# Surface energy and mean nearest-neighbour distance of films that contain cobalt

What follows are the calculated surface energy and mean nearest-neighbour distance of 13 films that contain cobalt. The method was PET-OMAD-S, and the program was UPET 0.3.1.

| crystal | crystal structure | film | surface energy (J/m²) | mean nearest-neighbour distance (Å) |
|---|---|---|---|---|
| NbCoO4(001) | C2/m | 12.2 Å | 1.108 | 1.84 |
| CoPtO2(11-20) | R-3m | 8.4 Å | 1.920 | 1.88 |
| CoHgPd2O4(100) | C2/m | 11.8 Å | 1.576 | 1.90 |
| Na2LiCo3O6(100) | C2/m | 18.9 Å | 0.846 | 1.97 |
| NaCoO2(11-20) | R-3m | 7.3 Å | 1.785 | 1.97 |
| Co2NiSi6(100) | Immm | 5.7 Å | 1.876 | 2.28 |
| CoNiSi4(101) | P4/mmm | 9.3 Å | 1.493 | 2.28 |
| GaCo2As(100) | P2_1 | 9.3 Å | 1.811 | 2.29 |
| VCoSi(100) | Pnma | 11.9 Å | 3.460 | 2.30 |
| CoNiGe2(010) | Pmc2_1 | 17.8 Å | 2.116 | 2.31 |
| CoNiCuMo(100) | I-4m2 | 3.6 Å | 2.334 | 2.36 |
| Al3CoNi2(110) | P4/mmm | 4.0 Å | 1.971 | 2.45 |
| Al2CoRu(110) | Heusler | 8.3 Å | 2.427 | 2.47 |

At the top of the mean nearest-neighbour distance scale sits Al2CoRu(110), with 2.47 Å. At the bottom sits NbCoO4(001), with 1.84 Å. As a rule, the mean nearest-neighbour distance is larger where the surface energy is higher. CoPtO2(11-20) and CoNiSi4(101) break the pattern. The surface energy of CoPtO2(11-20), 1.920 J/m², is higher than the 1.493 J/m² of CoNiSi4(101). Even so, its mean nearest-neighbour distance is smaller: 1.88 Å against 2.28 Å.